Table 1 gives calculated values of c-axis thermal expansion coefficient at 300 K and maximum zone-centre phonon frequency without LO shift for 7 crystals that contain sodium. The calculations used PBEsol and were run in Quantum ESPRESSO 7.5. The mean atomic mass is included for reference. It is obtained from the formula rather than computed.

\begin{tabular}{lrrr}
\hline
crystal & c-axis thermal expansion coefficient at 300 K (×10⁻⁶/K) & mean atomic mass (u) & max. phonon at Γ, no LO shift (cm⁻¹) \\
\hline
NaAlSi (P4/nmm) & 24.5 & 26.0 & 398.3 \\
NaLiS (P4/nmm) & 17.7 & 20.7 & 444.8 \\
NaTaN2 (R-3m) & 18.9 & 58.0 & 665.9 \\
NaInSe2 (R-3m) & 26.6 & 73.9 & 200.5 \\
NaCaP (P-62m) & 19.6 & 31.3 & 292.4 \\
NaLiSe (P4/nmm) & 19.1 & 36.3 & 404.3 \\
NaYS2 (R-3m) & 26.5 & 44.0 & 271.9 \\
\hline
\end{tabular}

Crystals with a higher maximum zone-centre phonon frequency without LO shift tend to have a smaller c-axis thermal expansion coefficient at 300 K. NaAlSi runs against this tendency when compared with NaCaP. Its maximum zone-centre phonon frequency without LO shift is higher, with 398.3 cm⁻¹ as opposed to 292.4 cm⁻¹. Its c-axis thermal expansion coefficient at 300 K, however, is larger, with 24.5 ×10⁻⁶/K as opposed to 19.6 ×10⁻⁶/K.